The table lists formation energy and mean nearest-neighbour distance for 13 crystals of space group C2/m that contain nitrogen. We compute all values with r2SCAN in VASP.

```
crystal,formation energy (eV/atom),mean nearest-neighbour distance (Å)
TaNb4N5,-1.170,2.1653
Zr7HfC6N2,-1.363,2.3158
Hf2Ti5N7,-1.964,2.1424
HfMo3N4,-0.820,2.1713
Hf6Al2CN,-0.906,2.3740
Zr5C2N3,-1.678,2.2993
ScInN2,-1.044,2.2750
Zr7HfN8,-1.992,2.2679
Y3Ga4N7,-0.903,2.1110
Zr5Hf2N7,-1.997,2.2566
Ta3NbN4,-1.283,2.2057
Zr2Hf2CN3,-1.825,2.2708
ScBN2,-1.290,1.6458
```

The formation energy spans from -1.997 eV/atom for Zr5Hf2N7 to -0.820 eV/atom for HfMo3N4. In this table the formation energy and the mean nearest-neighbour distance show no clear relation.